Density, mean nearest-neighbour distance and formation energy of crystals that contain scandium

The following table collects calculated values of the density, mean nearest-neighbour distance and formation energy for 12 crystals that contain scandium. Each value was obtained with PET-MAD-S 1.6, as implemented in UPET 0.3.1.

| crystal | structure | density (g/cm³) | mean nearest-neighbour distance (Å) | formation energy (eV/atom) |
|---|---|---|---|---|
| CsScI4 | Cmmm | 3.80 | 3.019 | -1.6434 |
| ScInGeTe4 | Cccm | 5.83 | 2.943 | -0.5689 |
| ScInGeTe4 | Cmme | 5.81 | 2.942 | -0.5684 |
| ScTlGe | half-Heusler | 6.99 | 2.918 | 0.2329 |
| Sc8Te3Se5 | Imm2 | 5.30 | 2.752 | -1.6114 |
| Sc2GeSe | R-3m | 4.80 | 2.722 | -1.4183 |
| NaY2ScS4 | C2/m | 3.79 | 2.692 | -2.1688 |
| ScZnPd | Cmcm | 7.03 | 2.684 | -0.7533 |
| ScAlGa2P4 | I2_12_12_1 | 3.19 | 2.399 | -0.6864 |
| ScCuS2 | P3m1 | 3.94 | 2.345 | -1.5314 |
| ScInN2 | Pmm2 | 6.53 | 2.260 | -1.0626 |
| Na3ScF6 | P2_1/c | 2.94 | 2.087 | -3.5503 |

The formation energy ranges from -3.5503 eV/atom for Na3ScF6 to 0.2329 eV/atom for ScTlGe. A higher density usually goes together with a higher formation energy in this table. The tendency does not hold for Sc8Te3Se5 and ScAlGa2P4. Of the two, Sc8Te3Se5 has the higher density, at 5.30 g/cm³ compared with 3.19 g/cm³. Its formation energy, however, is lower: -1.6114 eV/atom compared with -0.6864 eV/atom. ScZnPd and ScInGeTe4 (Cmme) form a second exception. ScZnPd has the higher density of the two, at 7.03 g/cm³ against 5.81 g/cm³. Its formation energy, however, is lower than that of ScInGeTe4 (Cmme), at -0.7533 eV/atom against -0.5684 eV/atom. A mean formation energy of -0.5807 eV/atom is found for the 4 crystals that contain germanium. The rest of the table gives a mean of -1.6260 eV/atom.